# Maximum zone-centre phonon frequency without LO shift, density, band gap and mean nearest-neighbour distance calculated for crystals of space group I4/mmm that contain lead

Calculated values of maximum zone-centre phonon frequency without LO shift, density, band gap and mean nearest-neighbour distance are given below for 6 crystals of space group I4/mmm that contain lead. All were obtained with PBE using CP2K.

```
crystal	max. phonon at Γ, no LO shift (cm⁻¹)	density (g/cm³)	band gap (eV)	mean nearest-neighbour distance (Å)
Re2Pb	213	16.66	0.00	2.712
Zr2Pb3O7	668	8.18	2.03	2.216
GaPb4	63	10.03	0.00	3.380
Pb4P	120	9.76	0.00	3.214
SnPb4Te5	106	7.51	0.56	3.257
Zr2Pb3S7	371	5.57	0.41	2.634
```

Crystals with a higher density tend to have a smaller band gap. Against this trend, the band gap of Zr2Pb3O7 (2.03 eV) is larger than that of Zr2Pb3S7 (0.41 eV), even though the density of Zr2Pb3O7 (8.18 g/cm³) is higher than that of Zr2Pb3S7 (5.57 g/cm³).